For 7 crystals that contain oxygen, band gap and maximum atomic spin moment were calculated with PBEsol+U in the unnamed code and are tabulated below. Relaxation of the structures was done earlier with PBEsol.

| crystal | structure | band gap (eV) | max. spin moment of an atom (μB) |
|---|---|---|---|
| LaFe2PbO6 | R32 | 0.00 | 3.634 |
| La2AlFeO6 | Fm-3m | 2.19 | 3.856 |
| AlFeBi2O6 | Fm-3m | 0.53 | 3.856 |
| Nd2AlFeO6 | Fm-3m | 1.41 | 3.831 |
| SrLaFe2O6 | R32 | 0.00 | 3.628 |
| BaLaFe2O6 | R32 | 0.00 | 3.653 |
| Sc2AlFeO6 | Fm-3m | 0.00 | 3.758 |

Crystals whose band gap is larger tend to have a larger maximum atomic spin moment as well. One case against the tendency is Nd2AlFeO6 versus AlFeBi2O6: band gap 1.41 eV against 0.53 eV, but maximum atomic spin moment 3.831 μB against 3.856 μB, so the maximum atomic spin moment of Nd2AlFeO6 is smaller. Crystals that contain aluminium (4 in all) average 3.825 μB in maximum atomic spin moment, against 3.638 μB for the remaining ones.

Calculations of this kind do not show whether all of these crystals can be made, and some exist only on paper.